**Table of mean nearest-neighbour distance and density for crystals of space group C2/m**

UPET 0.3.1 was used to calculate mean nearest-neighbour distance and density at the PET-OMat-S+D3(BJ) level for 13 crystals of space group C2/m, and the table reports the values obtained. The mean atomic mass follows from the chemical formula and is therefore not an output of the calculations.

| crystal | mean atomic mass (u) | mean nearest-neighbour distance (Å) | density (g/cm³) |
|---|---|---|---|
| Bi2Sb4Te6Se3 | 127.17 | 2.9898 | 6.88 |
| MnH4Cl2O2 | 17.99 | 1.3749 | 2.38 |
| Sb4Te5Se | 120.40 | 3.0062 | 6.49 |
| BaSe3 | 93.56 | 2.8059 | 5.39 |
| Y2ScInN4 | 49.20 | 2.3265 | 6.20 |
| Ti3SiO8 | 24.97 | 1.8563 | 4.23 |
| HfSnSeS3 | 78.73 | 2.5693 | 5.69 |
| Rb4PdPtC4 | 69.14 | 2.1580 | 4.39 |
| Ga3SeS2 | 58.71 | 2.3702 | 4.32 |
| Mg2ZnCl6 | 36.30 | 2.4861 | 2.77 |
| Zn2As2O7 | 35.69 | 1.7700 | 4.86 |
| Bi4AsSe4Br | 130.66 | 2.8795 | 7.56 |
| GeSnO3 | 47.87 | 1.9464 | 5.88 |

Of all entries, Sb4Te5Se has the largest mean nearest-neighbour distance, 3.0062 Å, and MnH4Cl2O2 the smallest, 1.3749 Å. Crystals with a larger mean nearest-neighbour distance mostly have a higher mean atomic mass as well. The tendency does not hold for Mg2ZnCl6 compared with Rb4PdPtC4. Although the mean nearest-neighbour distance of Mg2ZnCl6 is larger (2.4861 Å against 2.1580 Å), its mean atomic mass, 36.30 u, is lower than the 69.14 u of Rb4PdPtC4.